### A comparison of minimum direct gap, ionisation energy and electron affinity among films that contain oxygen

The following table summarises calculated minimum direct gap, ionisation energy and electron affinity for 8 films that contain oxygen, obtained with vdW-DF-C09 in SIESTA. The geometries were taken from an earlier relaxation with r2SCAN.

\begin{tabular}{lrrrrr}
\hline
crystal & crystal structure & film & minimum direct gap (eV) & ionisation energy (eV) & electron affinity (eV) \\
\hline
TaAlO4(110) & I4\_1md & 4.6 Å & 3.936 & 8.0 & 4.089 \\
SrHfO3(100) & Pnma & 11.6 Å & 3.775 & 5.6 & 1.839 \\
CaLaAlO4(100) & I4mm & 7.4 Å & 3.678 & 4.8 & 1.233 \\
Y2HfO5(001) & Cmcm & 16.1 Å & 3.570 & 4.3 & 0.879 \\
Li2TaNbO6(11-20) & R-3 & 5.2 Å & 3.329 & 6.8 & 3.479 \\
MgO(11-20) & wurtzite & 6.6 Å & 3.156 & 5.5 & 2.325 \\
HfSnO4(010) & Pnc2 & 7.3 Å & 2.310 & 7.6 & 5.301 \\
LiInSi2O6(001) & C2/c & 7.6 Å & 1.411 & 6.0 & 4.610 \\
\hline
\end{tabular}

The electron affinity ranges from 0.879 eV for Y2HfO5(001) to 5.301 eV for HfSnO4(010). In these crystals, a larger electron affinity generally goes along with a higher ionisation energy. A counterexample is provided by MgO(11-20), whose electron affinity of 2.325 eV is larger than the 1.839 eV of SrHfO3(100), while its ionisation energy of 5.5 eV is lower than that of SrHfO3(100), which is 5.6 eV.